Table of Debye temperature and c-axis product of resistivity and mean free path for crystals of space group P4/mmm that contain germanium

Calculations with PBEsol in VASP provided the Debye temperature and c-axis product of resistivity and mean free path of the 8 crystals of space group P4/mmm that contain germanium in the table.

```
crystal,elastic Debye temperature (K),c-axis product of resistivity and mean free path (×10⁻¹⁶ Ω m²)
NiRuGe2,313.2,13.62
TaWSi2Ge2,510.4,43.56
VWSi2Ge2,573.0,54.41
HfNbGe2,305.3,10.94
TaWGe4,453.3,39.89
WMoSi2Ge2,575.3,36.57
Ru2SiGe,460.6,17.87
ZrTaGe2,319.6,12.74
```

With 54.41 ×10⁻¹⁶ Ω m², the c-axis product of resistivity and mean free path of VWSi2Ge2 is the largest in the set. With 10.94 ×10⁻¹⁶ Ω m², that of HfNbGe2 is the smallest. In general, the Debye temperature is higher where the c-axis product of resistivity and mean free path is larger. One deviation concerns TaWSi2Ge2 and WMoSi2Ge2: with 43.56 ×10⁻¹⁶ Ω m² against 36.57 ×10⁻¹⁶ Ω m², TaWSi2Ge2 has the larger c-axis product of resistivity and mean free path, yet its Debye temperature, 510.4 K, is lower than the 575.3 K of WMoSi2Ge2. A mean c-axis product of resistivity and mean free path of 43.61 ×10⁻¹⁶ Ω m² is found for the 4 crystals that contain tungsten, and one of 13.79 ×10⁻¹⁶ Ω m² for the rest.

Synthesizability is not addressed by calculations of this type, and some of these crystals are hypothetical.